**Crystals of space group P-4m2 that contain nitrogen, lattice parameter a and minimum direct gap**

Table of lattice parameter a and minimum direct gap, calculated with AM05 in VASP, covering 8 crystals of space group P-4m2 that contain nitrogen. The mean atomic mass needs no calculation beyond the formula.

| crystal | a (Å) | mean atomic mass (u) | minimum direct gap (eV) |
|---|---|---|---|
| ScAlN2 | 3.25 | 24.99 | 2.87 |
| CsYCdN2 | 4.18 | 72.45 | 1.37 |
| RbYCdN2 | 4.17 | 62.96 | 1.26 |
| Al3BP2N2 | 3.32 | 22.71 | 0.35 |
| KYCdN2 | 4.16 | 53.69 | 1.28 |
| GaAlN2 | 3.14 | 31.18 | 2.88 |
| Ga3BP2N2 | 3.35 | 38.74 | 0.26 |
| AlBN2 | 2.79 | 16.45 | 2.93 |

On the whole, crystals with a larger lattice parameter a also have a higher mean atomic mass, though not without exception. The trend fails for Al3BP2N2 and GaAlN2. Although the lattice parameter a of Al3BP2N2 is larger (3.32 Å, against 3.14 Å), its mean atomic mass is lower, at 22.71 u against 31.18 u.

The 3 crystals that contain cadmium have a mean lattice parameter a of 4.17 Å, the others one of 3.17 Å. CsYCdN2 has the largest lattice parameter a, at 4.18 Å. AlBN2 has the smallest, at 2.79 Å. Moving one element down its group gives KYCdN2 4.16 Å, RbYCdN2 4.17 Å, CsYCdN2 4.18 Å, a rise in the lattice parameter a at every step.